**A table of films with (001) faces that contain nitrogen and their band gap, electron affinity and ionisation energy**

Here we look at 12 films with (001) faces that contain nitrogen. For each one, the table gives the band gap, electron affinity and ionisation energy, calculated with r2SCAN using VASP 6.6.1. The crystal structures themselves come from an earlier relaxation with PBEsol, a separate method.

| crystal | crystal structure | film | band gap (eV) | electron affinity (eV) | ionisation energy (eV) |
|---|---|---|---|---|---|
| Li4HN(001) | – | 10 Å, Li at the surface | 1.204 | 1.218 | 2.42 |
| YScInN3(001) | – | 10 Å, Y at the surface | 0.808 | 2.052 | 2.86 |
| Sc2GaN3(001) | I4/mmm | 19.7 Å | 0.648 | 2.936 | 3.58 |
| ScN(001) | rock salt | 13.5 Å | 0.266 | 3.412 | 3.68 |
| Sc2InN3(001) | – | 10 Å, Sc at the surface | 0.960 | 2.855 | 3.81 |
| GaN(001) | rock salt | 8.4 Å | 0.748 | 4.040 | 4.79 |
| Ta3N5(001) | – | 10 Å, Ta at the surface | 1.529 | 3.313 | 4.84 |
| AlN(001) | rock salt | 10.1 Å | 3.837 | 1.109 | 4.95 |
| Ta2SbN5(001) | – | 10 Å, Sb at the surface | 0.778 | 4.418 | 5.20 |
| AlGaInN3(001) | P2_1 | 4.9 Å | 1.678 | 4.385 | 6.06 |
| TaNO(001) | C2/m | 6.4 Å | 2.300 | 3.937 | 6.24 |
| AlNO4(001) | P2_1 | 7.9 Å | 2.102 | 6.489 | 8.59 |

The electron affinity runs from 1.109 eV for AlN(001) up to 6.489 eV for AlNO4(001). As a general tendency, the ionisation energy is higher where the electron affinity is larger. Sc2GaN3(001) and AlN(001) go against this. With 2.936 eV, Sc2GaN3(001) has the larger electron affinity (for AlN(001) it is 1.109 eV), but the ionisation energy of Sc2GaN3(001), 3.58 eV, is lower than that of AlN(001), 4.95 eV.